Using GPAW 26.7.0, I obtained the Fermi velocity and density of states near the Fermi level of 9 crystals that contain germanium at the PBEsol level. These calculated values are listed in the table. The structures used here had been relaxed with PBE in advance. I obtained the mean atomic mass from the chemical formula alone, not from the calculations.

| crystal | mean Fermi velocity (×10⁵ m/s) | mean atomic mass (u) | DOS within 0.2 eV of the Fermi level (states/eV per atom) |
|---|---|---|---|
| FeCoSiGe (P4mm) | 2.75 | 53.9 | 0.581 |
| CoNiSiGe (P4mm) | 3.59 | 54.6 | 0.588 |
| ZrTiSiGe (Pmmm) | 3.71 | 60.0 | 0.547 |
| CoRuSiGe (P4mm) | 3.11 | 65.2 | 0.545 |
| ZrNiGe2 (Immm) | 4.12 | 73.8 | 0.575 |
| WSiGe (I4mm) | 4.80 | 94.9 | 0.175 |
| ZrTaGe2 (Immm) | 5.90 | 104.4 | 0.458 |
| ZrWGe2 (Immm) | 5.77 | 105.1 | 0.523 |
| PtGe (zinc blende) | 9.17 | 133.9 | 0.440 |

As a rule, though not without exception, a crystal with a higher Fermi velocity also has a higher mean atomic mass here. This does not hold for CoNiSiGe and CoRuSiGe. Although CoNiSiGe has the higher Fermi velocity (3.59 ×10⁵ m/s against 3.11 ×10⁵ m/s), its mean atomic mass (54.6 u) is lower than that of CoRuSiGe (65.2 u). At 9.17 ×10⁵ m/s, the Fermi velocity of PtGe is the highest in the table. The lowest Fermi velocity, 2.75 ×10⁵ m/s, belongs to FeCoSiGe.